## Results on effective electron mass and effective hole mass for crystals of three elements

For 9 crystals of three elements, the effective electron mass and effective hole mass have been calculated with r2SCAN+D4, using the unnamed plane-wave code. The results are collected in the table below.

| crystal | structure | electron mass (mₑ) | hole mass (mₑ) |
|---|---|---|---|
| TeH8C13 | P2/c | 6.619 | 2.266 |
| Sr3Al2O6 | I4/mmm | 0.619 | 1.089 |
| MgSbSe3 | R-3 | 0.522 | 0.971 |
| LiBiO3 | R-3 | 0.388 | 2.704 |
| B3P2N | Cmc2_1 | 0.357 | 0.517 |
| Ga2BP3 | Imm2 | 0.335 | 0.246 |
| AlAuS2 | P6_3/mmc | 0.313 | 0.628 |
| Al2AsP | P2_1/m | 0.217 | 0.210 |
| In2SeS | P-6m2 | 0.156 | 0.293 |

At the upper end of the range, LiBiO3 reaches an effective hole mass of 2.704 mₑ. At the lower end stands Al2AsP, with 0.210 mₑ. Where the effective electron mass is larger, the effective hole mass is usually larger too. Sr3Al2O6 and LiBiO3 form an exception: the larger effective electron mass belongs to Sr3Al2O6 (0.619 mₑ, compared with 0.388 mₑ), whereas its effective hole mass (1.089 mₑ) is smaller than that of LiBiO3 (2.704 mₑ). Taking separately the 3 crystals that contain phosphorus, one obtains a mean effective hole mass of 0.324 mₑ. The other crystals give a mean of 1.325 mₑ.